# Effective electron mass and effective hole mass of crystals of three elements

The following table collects effective electron mass and effective hole mass for 14 crystals of three elements. These are calculated values, obtained with PBE+U using SIESTA. Before these calculations, the structures had been relaxed with another method, PBEsol. The mean atomic mass follows from the formula alone, so it is not among the calculated results.

| crystal | electron mass (mₑ) | mean atomic mass (u) | hole mass (mₑ) |
|---|---|---|---|
| GeSnO4 (P-42_1m) | 0.177 | 42.56 | 1.459 |
| Ta3SbO10 (P4mm) | 0.879 | 58.90 | 1.529 |
| Ta3NbO10 (Pm) | 0.577 | 56.84 | 1.990 |
| Li2MnF4 (Cmmm) | 0.607 | 20.69 | 4.059 |
| ZrGeO4 (P2_1/c) | 0.519 | 37.98 | 1.875 |
| TiGeO4 (P-42_1m) | 1.480 | 30.75 | 1.606 |
| HfGeO4 (P-42_1m) | 0.429 | 52.52 | 1.891 |
| Ta3SbO10 (Pmm2) | 0.628 | 58.90 | 2.033 |
| HfTi3S8 (Cm) | 0.936 | 48.21 | 0.927 |
| Li3PO4 (Pmn2_1) | 0.615 | 14.47 | 3.211 |
| LuVO4 (I4_1/a) | 2.431 | 48.32 | 2.044 |
| Ta3VO10 (P4mm) | 0.387 | 53.84 | 1.483 |
| Ge2N2O (Imm2) | 0.412 | 37.85 | 1.299 |
| Mg2GeO4 (P-3m1) | 0.368 | 26.46 | 4.746 |

Among the crystals in the table, LuVO4 has the largest effective electron mass (2.431 mₑ), and GeSnO4 has the smallest effective electron mass (0.177 mₑ). Knowing the mean atomic mass of a crystal here tells us little about its effective electron mass. Although HfTi3S8 and LuVO4 differ little in mean atomic mass (48.21 u against 48.32 u), their effective electron masses are clearly apart: 0.936 mₑ against 2.431 mₑ.